## Table of longitudinal speed of sound, c-axis product of resistivity and mean free path, elastic constant C33 and c-axis Drude plasma energy for crystals of space group P3m1

The longitudinal speed of sound, c-axis product of resistivity and mean free path, elastic constant C33 and c-axis Drude plasma energy of 10 crystals of space group P3m1 are collected here. Each value is the result of a calculation with r2SCAN in the unnamed code.

```
crystal	longitudinal speed of sound (km/s)	c-axis product of resistivity and mean free path (×10⁻¹⁶ Ω m²)	C33 (GPa)	c-axis Drude plasma energy (eV)
V2WCN2	8.547	94.927	912.9	1.1
Zr2HfC2N	7.503	27.504	483.5	4.0
TaVC	6.186	20.789	481.0	3.2
HfWN	5.366	12.309	468.6	5.5
ZrHf2CN2	6.664	12.159	460.3	6.0
TaNbMoP3	6.809	24.185	440.0	3.2
Al3NiCu	7.293	18.543	303.4	5.0
Ag2RhIr	4.417	14.026	265.2	4.8
TiAl2Rh	6.138	13.654	260.1	3.2
TiCuAg	4.368	14.252	191.8	3.2
```

At one end of the longitudinal speed of sound column stands V2WCN2 with 8.547 km/s. At the other end stands TiCuAg with 4.368 km/s. There is a broad trend in the table. A higher elastic constant C33 tends to go with a higher longitudinal speed of sound, though not in every case. TaVC and Al3NiCu go against this. Although TaVC has the higher elastic constant C33 of the two (481.0 GPa and 303.4 GPa), its longitudinal speed of sound of 6.186 km/s is lower than the 7.293 km/s of Al3NiCu. The elastic constant C33 of Ag2RhIr is 265.2 GPa, close to the 260.1 GPa of TiAl2Rh. The longitudinal speed of sound, however, is 4.417 km/s for Ag2RhIr and 6.138 km/s for TiAl2Rh. Splitting the table helps here. The 4 crystals that contain carbon have a mean longitudinal speed of sound of 7.225 km/s, the others one of 5.732 km/s.